Crystals of space group P-6m2: elastic constant C13, Young's modulus and Poisson's ratio

Below are 21 crystals of space group P-6m2 with their elastic constant C13, Young's modulus and Poisson's ratio, calculated with EAM using LAMMPS.

| crystal | C13 (GPa) | Young's modulus (GPa) | Poisson's ratio |
|---|---|---|---|
| Co2NiCu | 85.3 | 173.6 | 0.316 |
| NiCu6Pt | 76.0 | 150.8 | 0.324 |
| Co3Cu | 96.5 | 170.0 | 0.327 |
| FeNi2 | 64.7 | 144.8 | 0.330 |
| CoCu3 | 74.4 | 138.8 | 0.334 |
| AlCo2Ag | 82.1 | 123.0 | 0.338 |
| Co2NiPd | 115.2 | 163.0 | 0.343 |
| TiCo2Ag | 87.2 | 126.1 | 0.344 |
| CoAg3 | 78.0 | 111.5 | 0.346 |
| Co6NiPt | 136.8 | 177.4 | 0.349 |
| Co6NiAg | 114.8 | 147.6 | 0.350 |
| Co3Ag | 105.1 | 138.8 | 0.350 |
| Fe3Pd | 73.2 | 110.0 | 0.355 |
| NiAg3 | 72.8 | 93.9 | 0.357 |
| Co2CuAg | 96.3 | 120.5 | 0.357 |
| Fe2Pd | 82.6 | 117.2 | 0.358 |
| Fe2CoNi | 76.8 | 124.8 | 0.359 |
| Fe9Ni | 52.0 | 78.8 | 0.381 |
| CoCu2Ag | 84.8 | 85.4 | 0.382 |
| Co3Cu5 | 72.5 | 51.7 | 0.435 |
| Al3Cu5 | 65.6 | 37.0 | 0.441 |

As a rule, a higher Poisson's ratio comes with a lower Young's modulus here, with some exceptions. Co6NiPt and FeNi2 are an exception. Co6NiPt has a higher Poisson's ratio than FeNi2 (0.349 and 0.330), but a higher Young's modulus (177.4 GPa and 144.8 GPa). Of all entries, Al3Cu5 has the highest Poisson's ratio (0.441) and Co2NiCu the lowest Poisson's ratio (0.316).